### Density, maximum zone-centre phonon frequency without LO shift and minimum optical phonon frequency of crystals that contain tin

The values in the table are computed ones: the density, maximum zone-centre phonon frequency without LO shift and minimum optical phonon frequency of 10 crystals that contain tin, from PBEsol runs in the unnamed code.

```
crystal,structure,density (g/cm³),"max. phonon at Γ, no LO shift (cm⁻¹)",min. optical phonon at Γ (cm⁻¹)
Si3SnO8,P3m1,2.349,1205,-194.1
Si14SnC,P-42m,2.832,616,71.8
SnSiO4,I-4,3.273,932,118.1
Al7Sn,P4/mmm,3.625,309,82.8
GeSnS4,P-42_1m,4.134,370,-129.6
Ge2SnTe2Se,Cm,6.307,170,45.6
Ti12Zn2TlSn,P-6m2,6.406,272,79.5
ZrSnPb2O6,P4/mmm,8.629,749,-119.7
CuAgSn,R3m,9.021,191,65.2
Th5Sn3,P6_3/mcm,10.517,157,37.8
```

If you compare two crystals from the table, the one with the higher maximum zone-centre phonon frequency without LO shift usually has the lower density. Compare ZrSnPb2O6 with Al7Sn. Although ZrSnPb2O6 has a higher maximum zone-centre phonon frequency without LO shift (749 cm⁻¹ versus 309 cm⁻¹), its density is higher (8.629 g/cm³ versus 3.625 g/cm³). For the 3 crystals that contain silicon, the density averages 2.818 g/cm³, compared with 6.948 g/cm³ for all the others.

When reading the phonon frequencies below, treat any negative entry as an imaginary frequency, which tells us that the structure is not stable as it stands. Calculations of this kind do not tell us whether all of these crystals can actually be made. Some of them exist only on paper.